**Notes on distance to the site's neighbours, substitution energy, change in volume per atom and maximum gap near the Fermi level of aluminium-doped crystals**

This table holds the distance to the site's neighbours, substitution energy, change in volume per atom and maximum gap near the Fermi level of 13 aluminium-doped crystals, calculated with PBE in the unnamed plane-wave code.

| crystal | crystal structure | defect | mean distance to neighbours (Å) | substitution energy (eV) | change in volume (%) | max. gap near the Fermi level (eV) |
|---|---|---|---|---|---|---|
| SiO2 | P4_2/mnm | Al-doped, cell of 24 atoms | 1.8725 | 0.83 | 1.73 | 5.08 |
| MgHfSi2O7 | C2 | Al-doped, cell of 44 atoms | 1.9866 | 2.93 | -1.59 | 4.60 |
| Y2O3 | P-3m1 | Al-doped, cell of 45 atoms | 2.3947 | 1.81 | -0.34 | 4.22 |
| Si3GeO8 | Immm | Al-doped, cell of 36 atoms | 1.8883 | 0.68 | 1.15 | 3.48 |
| Mg2SiSnO6 | R3 | Al-doped, cell of 40 atoms | 1.9460 | 1.53 | 1.29 | 3.41 |
| Si3SnO8 | Immm | Al-doped, cell of 48 atoms | 1.9179 | 0.40 | 1.20 | 3.30 |
| Mg2SnO4 | Imma | Al-doped, cell of 28 atoms | 1.9688 | -1.20 | -3.03 | 2.74 |
| Ga2HgS4 | I-4 | Al-doped, cell of 35 atoms | 2.3132 | -0.93 | -0.30 | 1.59 |
| Si4GeC5 | P3m1 | Al-doped, cell of 40 atoms | 1.9873 | 1.46 | 0.82 | 1.45 |
| InGaZnO4 | R3m | Al-doped, cell of 49 atoms | 1.8340 | -3.15 | 0.04 | 1.21 |
| MgHgS2 | P-4m2 | Al-doped, cell of 32 atoms | 2.3056 | -1.41 | -0.59 | 1.15 |
| Zn2SiGeAs4 | I-4 | Al-doped, cell of 32 atoms | 2.4607 | -0.16 | 0.52 | 0.43 |
| ZnCd2HgSe4 | Cm | Al-doped, cell of 32 atoms | 2.4654 | -0.81 | -0.46 | 0.25 |

As a rule in this table, a larger maximum gap near the Fermi level goes together with a higher substitution energy. One pair that does not fit is Al-doped Si3SnO8 (maximum gap near the Fermi level 3.30 eV, substitution energy 0.40 eV) and Al-doped Si4GeC5 (maximum gap near the Fermi level 1.45 eV, substitution energy 1.46 eV). The maximum gap near the Fermi level of Al-doped Si3SnO8 is larger, and still its substitution energy is lower. The 8 crystals that contain oxygen have a mean maximum gap near the Fermi level of 3.50 eV, the others one of 0.97 eV. All defects here are neutral. Energies refer to atoms exchanged with the pure elements.